Crystals of four elements: minimum direct gaps

We calculated the minimum direct gaps of 10 crystals of four elements with vdW-DF-cx, using VASP. The values are collected below. Before these calculations, all structures had been relaxed with r2SCAN. Mean atomic masses come directly from the formulas, not from the calculations.

| crystal | mean atomic mass (u) | minimum direct gap (eV) |
|---|---|---|
| MgSnPb2Te4 (P2/m) | 133 | 0.418 |
| Sc3Al2GaN6 (Amm2) | 29 | 1.709 |
| BaCaTi2O6 (Fm-3m) | 37 | 1.813 |
| GaCd2AgSe4 (I-42m) | 90 | 0.334 |
| YScIn2N4 (Cm) | 52 | 1.222 |
| NaBeAgF4 (P6_3) | 31 | 2.610 |
| RbNaBeF4 (P6_3) | 28 | 6.449 |
| Sr3HfTiO7 (I4mm) | 50 | 2.100 |
| LaYAl2O6 (R32) | 38 | 4.522 |
| In4TeSe2S (Cm) | 97 | 0.549 |

The minimum direct gap is largest for RbNaBeF4 and smallest for GaCd2AgSe4, with values of 6.449 eV and 0.334 eV. There is a general tendency for the minimum direct gap to be smaller in crystals where the mean atomic mass is higher. LaYAl2O6 goes against this tendency. Its mean atomic mass is higher than that of Sc3Al2GaN6 (38 u against 29 u), yet its minimum direct gap is larger (4.522 eV against 1.709 eV).